The table below lists the Fermi velocity and density of states near the Fermi level of 9 crystals that contain magnesium, all calculated with LAK in VASP. Before these calculations, the structures had been relaxed with a different method, PBE.

\begin{tabular}{lrr}
\hline
crystal & mean Fermi velocity (×10⁵ m/s) & DOS within 0.2 eV of the Fermi level (states/eV per atom) \\
\hline
MgCu3 (Cmmm) & 9.77 & 0.3 \\
MgIrSb2 (R3m) & 5.38 & 0.5 \\
Mg2InAu (Pmm2) & 10.62 & 0.3 \\
MgPtO2 (R-3m) & 2.62 & 0.9 \\
MgIrP2 (R3m) & 4.95 & 0.4 \\
MgO2 (fluorite) & 3.87 & 1.1 \\
YMgCdAu (F-43m) & 6.76 & 0.5 \\
YMgInAu (F-43m) & 8.99 & 0.3 \\
Li2MgSn (Heusler) & 8.76 & 0.2 \\
\hline
\end{tabular}

The density of states near the Fermi level ranges from 0.2 states/eV per atom for Li2MgSn up to 1.1 states/eV per atom for MgO2. On the whole, Fermi velocity and density of states near the Fermi level move in opposite directions here. Where the Fermi velocity is higher, the density of states near the Fermi level is usually lower. For MgCu3 and Li2MgSn, the Fermi velocity is 9.77 ×10⁵ m/s and 8.76 ×10⁵ m/s, and the density of states near the Fermi level is 0.3 states/eV per atom and 0.2 states/eV per atom. Here the crystal with the higher Fermi velocity has the higher density of states near the Fermi level, against the tendency.